**Electron affinity, band gap and ionisation energy in a set of films with (11-20) faces that contain sulfur**

All values in the table are calculated results: the electron affinity, band gap and ionisation energy of 15 films with (11-20) faces that contain sulfur, obtained with HSE06 in VASP 6.6.1. All crystal structures come from an earlier relaxation with PBEsol.

```
crystal,crystal structure,film,electron affinity (eV),band gap (eV),ionisation energy (eV)
MgZn2S3(11-20),P3m1,3.9 Å,2.81,4.06,6.9
GeSn2Te2S(11-20),P3m1,6.3 Å,4.02,0.67,4.7
ZnBe3Se2S2(11-20),R3m,5.4 Å,3.84,2.85,6.7
Pb2SeS(11-20),P3m1,10.4 Å,3.85,0.92,4.8
Na2YBiS4(11-20),–,"8 Å, Y at the surface",2.03,3.47,5.5
Mg4TeSeS2(11-20),P3m1,8.4 Å,2.98,3.36,6.3
Zn2TeS(11-20),P3m1,6.1 Å,3.12,3.04,6.2
Sc2CS(11-20),P3m1,5.6 Å,2.07,1.69,3.8
Cd2TeS(11-20),P3m1,4.3 Å,3.11,3.21,6.3
Hg2SeS(11-20),P3m1,8.5 Å,4.40,1.67,6.1
NaS(11-20),P6_3/mmc,11.1 Å,2.36,2.37,4.7
Al2CS(11-20),R3m,6.9 Å,3.43,1.91,5.3
SnPbSeS(11-20),R3m,12.6 Å,3.32,1.65,5.0
Ge3TeSeS(11-20),P3m1,5.9 Å,4.02,0.86,4.9
Sr4Ca6S5F10(11-20),–,"10 Å, Sr at the surface",1.05,3.57,4.6
```

MgZn2S3(11-20) comes out with the largest band gap in the table, 4.06 eV, while GeSn2Te2S(11-20) has the smallest, 0.67 eV. Crystals with a larger electron affinity mostly have a smaller band gap. One case that goes against this is Zn2TeS(11-20) compared with Sc2CS(11-20). With an electron affinity of 3.12 eV against 2.07 eV, Zn2TeS(11-20) has the larger electron affinity, but its band gap of 3.04 eV is larger than the 1.69 eV of Sc2CS(11-20). ZnBe3Se2S2(11-20) and Pb2SeS(11-20) have nearly the same electron affinity (3.84 eV and 3.85 eV), but their band gaps are clearly different (2.85 eV and 0.92 eV). On average, the band gap is 3.32 eV for the 3 crystals that contain zinc and 2.11 eV for the rest.